Using SevenNet-l3i5 as implemented in SevenNet, we obtain the change in volume per atom and distance to the site's neighbours of 9 point defects in crystals that contain ruthenium, shown in the table.

| crystal | crystal structure | defect | change in volume (%) | mean distance to neighbours (Å) |
|---|---|---|---|---|
| Al4CuRu | I422 | Ni-doped, cell of 24 atoms | −0.8 | 2.530 |
| Ba3ZrRu2O9 | P6_3/mmc | Pb-doped, cell of 30 atoms | −0.5 | 2.945 |
| Al2NiRu | P4/mmm | 25% Pd | −0.3 | 2.752 |
| Al5Ni2Ru3 | P2/m | 11.1% Mn | −0.2 | 2.750 |
| PtRu3O8 | Cmmm | 3.12% N | 0.0 | 1.957 |
| CoRu | P3m1 | 25% Fe | 0.2 | 2.629 |
| CaRuO3 | P6_322 | Na-doped, cell of 30 atoms | 0.7 | 2.454 |
| Sr2RuSnO6 | I4/m | 8.33% N | 0.7 | 1.992 |
| Ru | hcp | 4.17% Au | 1.3 | 2.773 |

Pb-doped Ba3ZrRu2O9 has the largest distance to the site's neighbours in the table (2.945 Å), and PtRu3O8 with 3.12% N has the smallest distance to the site's neighbours (1.957 Å). The change in volume per atom and the distance to the site's neighbours show no clear relation in this table. For the 4 crystals that contain oxygen, we find a mean distance to the site's neighbours of 2.337 Å. The remaining crystals average 2.687 Å.